The table below lists the maximum gap near the Fermi level and maximum atomic spin moment of 8 point defects in crystals that contain oxygen, all calculated with r2SCAN in GPAW 26.7.0.

```
crystal    crystal structure                        defect  max. gap near the Fermi level (eV)  max. spin moment of an atom (μB)
LuAlO3                   R3c                      12.5% Cd                                4.81                              0.10
SrWO4                 I4_1/a    Ta-doped, cell of 24 atoms                                4.69                              0.15
Ta3NbN4O4                 Cm                       12.5% C                                1.25                              0.19
ScAlCu2O4              P-3m1  Sc vacancy, cell of 31 atoms                                1.77                              0.25
HfSiO4              I4_1/amd                        25% Na                                4.59                              0.32
Mg5ZnO6                 C2/m                        20% Cu                                1.77                              0.66
GeO2                P4_12_12    Fe-doped, cell of 24 atoms                                1.16                              3.24
Mn3O4               I4_1/amd                      16.7% Zn                                0.69                              4.33
```

On the whole, the maximum atomic spin moment is smaller where the maximum gap near the Fermi level is larger, although the trend is not strict. An example of an exception is provided by HfSiO4 with 25% Na and Ta3NbN4O4 with 12.5% C. The maximum gap near the Fermi level is larger for HfSiO4 with 25% Na (4.59 eV) than for Ta3NbN4O4 with 12.5% C (1.25 eV), but the maximum atomic spin moment is larger for HfSiO4 with 25% Na, at 0.32 μB against 0.19 μB. Among these crystals, LuAlO3 with 12.5% Cd has the largest maximum gap near the Fermi level, at 4.81 eV, while Mn3O4 with 16.7% Zn has the smallest, at 0.69 eV.